Using GPAW with PBEsol, we calculated the mean nearest-neighbour distance, formation energy and density of 17 crystals that contain niobium, and the results are collected in the table. Unlike the other columns, the mean atomic mass comes directly from the formula, not from calculation.

```
crystal,mean nearest-neighbour distance (Å),formation energy (eV/atom),mean atomic mass (u),density (g/cm³)
NbPt (CsCl type),2.78,-0.27,143.99,14.455
Ta3NbC2 (C2/m),2.18,-0.63,109.96,13.358
Nb6AlPb (Pm-3),2.61,-0.07,98.95,9.229
TaNbAsP (Pm),2.53,-0.87,94.94,9.662
MgNb6In (P-4m2),2.66,0.12,87.07,8.058
NbAs (P6_3/mmc),2.61,-0.50,83.91,8.049
NbGe2 (P6_222),2.66,-0.46,79.39,8.321
HfNbC2 (P4/nmm),2.23,-0.82,73.85,10.567
Nb2AsP (Pc),2.53,-0.92,72.93,7.414
NbAlCoNi (Pmmm),2.54,-0.32,59.38,7.650
Ti3NbCo8 (P-4m2),2.45,-0.31,59.00,8.232
ZrTiNb2Si4 (Pmm2),2.60,-0.52,54.66,5.798
ScNbBr2N2 (P-6m2),2.19,-0.90,54.28,5.073
Ti2TaNbB8 (Pmmm),1.97,-0.96,38.01,7.239
NbO2F (Amm2),1.90,-2.82,35.98,4.012
ZrNbSi2O8 (I-4m2),1.72,-2.87,30.69,4.744
NbAlO4 (P-4m2),1.90,-2.72,30.65,5.240
```

Crystals with a larger mean nearest-neighbour distance mostly have a higher formation energy as well, though not without exceptions. Nb2AsP and Ta3NbC2 run against this tendency: Nb2AsP has the larger mean nearest-neighbour distance of the two (2.53 Å against 2.18 Å), yet its formation energy is lower (-0.92 eV/atom against -0.63 eV/atom). Also against the trend: ZrTiNb2Si4 has a larger mean nearest-neighbour distance than Ti3NbCo8 (2.60 Å vs. 2.45 Å) but a lower formation energy (-0.52 eV/atom vs. -0.31 eV/atom).